This table contains calculated densities of states near the Fermi level for 10 crystals of three elements. Method: PW91. Program: FLEUR MaX-R8.1. The calculations used structures previously relaxed with PBEsol. The mean atomic mass derives from the composition alone and was not part of the calculations.

| crystal | mean atomic mass (u) | DOS within 0.2 eV of the Fermi level (states/eV per atom) |
|---|---|---|
| Ti4MoN5 (R-3m) | 36 | 0.426 |
| CoNiSi4 (P4/mmm) | 38 | 0.180 |
| NaRhO2 (R-3m) | 39 | 0.197 |
| FeCoB (Ima2) | 42 | 0.722 |
| NbCrSi (P3m1) | 58 | 0.874 |
| IrRuSi4 (R-3m) | 68 | 0.405 |
| BaPd2P2 (I4/mmm) | 82 | 0.398 |
| Cu5AuSn2 (Amm2) | 94 | 0.258 |
| TaNbRh6 (P4/mmm) | 111 | 0.544 |
| Ca2Ge3Pb3 (P-4m2) | 115 | 0.357 |

No clear relation between density of states near the Fermi level and mean atomic mass is seen in this table. Of all entries, NbCrSi has the highest density of states near the Fermi level, 0.874 states/eV per atom, and CoNiSi4 the lowest density of states near the Fermi level, 0.180 states/eV per atom.